Crystals that contain calcium: effective electron masses

For this table we took 10 crystals that contain calcium and ran mBJ calculations in VASP to get their effective electron masses. The geometries came from an earlier relaxation with PBEsol. We did not compute the mean atomic mass. We just read it off the chemical formula.

```json
[
  {"crystal": "Ca4PdO6", "structure": "R-3c", "electron mass (mₑ)": 1.816, "mean atomic mass (u)": 32.98},
  {"crystal": "SrCaZr2O6", "structure": "P4/mmm", "electron mass (mₑ)": 0.605, "mean atomic mass (u)": 40.61},
  {"crystal": "SrCaTi2O6", "structure": "P4/mmm", "electron mass (mₑ)": 0.750, "mean atomic mass (u)": 31.94},
  {"crystal": "Ca6AsPN2", "structure": "Pmn2_1", "electron mass (mₑ)": 0.527, "mean atomic mass (u)": 37.44},
  {"crystal": "CaMgZn4As4", "structure": "P2/m", "electron mass (mₑ)": 0.310, "mean atomic mass (u)": 62.56},
  {"crystal": "SrCaHf2O6", "structure": "P4/mmm", "electron mass (mₑ)": 0.618, "mean atomic mass (u)": 58.07},
  {"crystal": "CaSb2O6", "structure": "P-31m", "electron mass (mₑ)": 0.570, "mean atomic mass (u)": 42.18},
  {"crystal": "CaZrAl2O6", "structure": "P4/mmm", "electron mass (mₑ)": 0.800, "mean atomic mass (u)": 28.13},
  {"crystal": "Ca12As3PN4", "structure": "Pm", "electron mass (mₑ)": 0.484, "mean atomic mass (u)": 39.64},
  {"crystal": "Ca2TiSnO6", "structure": "P4/mmm", "electron mass (mₑ)": 0.882, "mean atomic mass (u)": 34.27}
]
```

Of all the crystals, Ca4PdO6 had the largest effective electron mass, 1.816 mₑ, and CaMgZn4As4 had the smallest effective electron mass, 0.310 mₑ. We saw effective electron mass run against mean atomic mass in the main, so that a higher mean atomic mass usually went with a smaller effective electron mass. Take SrCaHf2O6 and Ca6AsPN2. SrCaHf2O6 had a higher mean atomic mass (58.07 u vs. 37.44 u) but a larger effective electron mass (0.618 mₑ vs. 0.527 mₑ), which went against the trend. We saw the same thing again with Ca4PdO6 and CaZrAl2O6. Of the two, Ca4PdO6 had the higher mean atomic mass (32.98 u versus 28.13 u), and still it had the larger effective electron mass, 1.816 mₑ versus 0.800 mₑ. We grouped together the 7 crystals that contain oxygen. Their effective electron mass averaged 0.863 mₑ, while the other crystals averaged 0.440 mₑ. In the series SrCaTi2O6 0.750 mₑ, SrCaZr2O6 0.605 mₑ, SrCaHf2O6 0.618 mₑ, with only one element changed down a group, the effective electron mass did not rise or fall all the way through. Whether each of these crystals can be made was not something these calculations could answer, and some of them exist only on paper.